Calculated elastic constant C13, shear modulus and elastic constant C33: crystals of four elements

Here you find 10 crystals of four elements. For each of them, the elastic constant C13, shear modulus and elastic constant C33 were calculated with PET-OMat-S in UPET, and the table shows the results.

| crystal | structure | C13 (GPa) | shear modulus (GPa) | C33 (GPa) |
|---|---|---|---|---|
| HfCrAlC | P6_3mc | 84.12 | 104.6 | 270.2 |
| Cr2InBiO6 | R3 | 105.75 | 62.9 | 190.1 |
| Zn5TeSeS3 | R3m | 34.33 | 28.0 | 113.1 |
| AlGa6P4N3 | R3m | 47.94 | 55.5 | 222.3 |
| HfTi3AlN3 | P-3m1 | 116.99 | 124.9 | 333.4 |
| ZnBeGe2N4 | I-4 | 126.14 | 114.4 | 276.5 |
| Ti6CrGeC4 | P-6m2 | 114.17 | 104.4 | 348.4 |
| LiIn2AgSe4 | I-4 | 30.30 | 14.0 | 48.0 |
| TiTa2Nb2N5 | R-3m | 257.96 | 87.2 | 350.0 |
| AlCo3SnS2 | R-3m | 54.29 | 67.1 | 228.7 |

Of all crystals in the table, HfTi3AlN3 has the highest shear modulus (124.9 GPa), and LiIn2AgSe4 has the lowest shear modulus (14.0 GPa). As a tendency, a crystal with a higher shear modulus also has a higher elastic constant C33. Not every pair fits. Take ZnBeGe2N4 (shear modulus 114.4 GPa, elastic constant C33 276.5 GPa) and TiTa2Nb2N5 (shear modulus 87.2 GPa, elastic constant C33 350.0 GPa): ZnBeGe2N4 has the higher shear modulus, yet its elastic constant C33 is lower.

The calculations say nothing about whether each of these crystals can be made. Some of them have so far existed only on paper.